The table lists the density, volume per atom and formation energy of 11 crystals of space group I4/mcm. The values were calculated with LDA in SIESTA.

<table>
<tr><th>crystal</th><th>density (g/cm³)</th><th>volume per atom (Å³)</th><th>formation energy (eV/atom)</th></tr>
<tr><td>ScAlO3</td><td>4.4</td><td>9.05</td><td>-3.7085</td></tr>
<tr><td>MgTiO3</td><td>4.0</td><td>10.09</td><td>-3.2948</td></tr>
<tr><td>MgZrO3</td><td>4.5</td><td>12.10</td><td>-3.2838</td></tr>
<tr><td>ScGaO3</td><td>5.4</td><td>10.01</td><td>-2.8985</td></tr>
<tr><td>SrBiNO2</td><td>7.7</td><td>14.76</td><td>-1.3517</td></tr>
<tr><td>Al2Pt</td><td>8.7</td><td>15.81</td><td>-0.7319</td></tr>
<tr><td>ZnPbS2</td><td>7.0</td><td>19.91</td><td>-0.6650</td></tr>
<tr><td>PbS2</td><td>6.6</td><td>22.62</td><td>-0.5048</td></tr>
<tr><td>ZnPbSe2</td><td>7.9</td><td>22.53</td><td>-0.4834</td></tr>
<tr><td>PbSe2</td><td>7.7</td><td>26.17</td><td>-0.3576</td></tr>
<tr><td>Al2Cu</td><td>4.6</td><td>14.10</td><td>-0.1981</td></tr>
</table>

- Among these crystals, the volume per atom is largest for PbSe2 and smallest for ScAlO3. The values are 26.17 Å³ and 9.05 Å³.
- Most crystals with a higher formation energy also show a larger volume per atom.
- Compare Al2Cu and ZnPbS2. The formation energy is -0.1981 eV/atom for Al2Cu and -0.6650 eV/atom for ZnPbS2. The volume per atom is 14.10 Å³ for Al2Cu and 19.91 Å³ for ZnPbS2. So Al2Cu has the higher formation energy but the smaller volume per atom.
- The 4 crystals that contain lead have a mean volume per atom of 22.81 Å³. The others have a mean of 12.27 Å³.